Here 19 crystals that contain silicon are listed with minimum direct gaps. These values were calculated in GPAW 26.7.0 with HSE06@PBE. Relaxation of the structures was done separately, with PBE. The mean atomic mass is taken from the formula, not from the calculations.

| crystal | minimum direct gap (eV) | mean atomic mass (u) |
|---|---|---|
| SiGe3 (P-4m2) | 1.11 | 61 |
| Si6GeSn (P-42m) | 0.66 | 45 |
| Y3Si6N11 (P4bm) | 4.46 | 29 |
| SiSn3O8 (Cmmm) | 2.74 | 43 |
| BaSiN2 (Cmce) | 4.24 | 48 |
| Si5Ge (Cmc2_1) | 1.07 | 36 |
| Si3GeO8 (P-4m2) | 6.58 | 24 |
| Si2PbN4 (I-42d) | 2.11 | 46 |
| Si3CO8 (Cmmm) | 4.00 | 19 |
| SiO2 (P6_322) | 7.28 | 20 |
| SiGeO4 (Pc) | 5.98 | 27 |
| Si5PbC6 (P31m) | 3.49 | 35 |
| SiGePb2C4 (P3m1) | 1.04 | 70 |
| Si3PbC4 (P3m1) | 1.94 | 42 |
| SiO2 (P2_13) | 7.41 | 20 |
| Si7Ge (I-42m) | 1.26 | 34 |
| Si3Ge2SnN8 (Pm) | 3.75 | 33 |
| SiGeO4 (Pmmm) | 4.53 | 27 |
| SiSe2 (I-42d) | 3.45 | 62 |

The minimum direct gap ranges from 0.66 eV for Si6GeSn to 7.41 eV for SiO2 (P2_13). The table shows a tendency. As the minimum direct gap grows, the mean atomic mass mostly falls. Compare BaSiN2 with Si7Ge. The minimum direct gap of BaSiN2 is larger: 4.24 eV against 1.26 eV. The mean atomic mass of BaSiN2 is higher: 48 u against 34 u.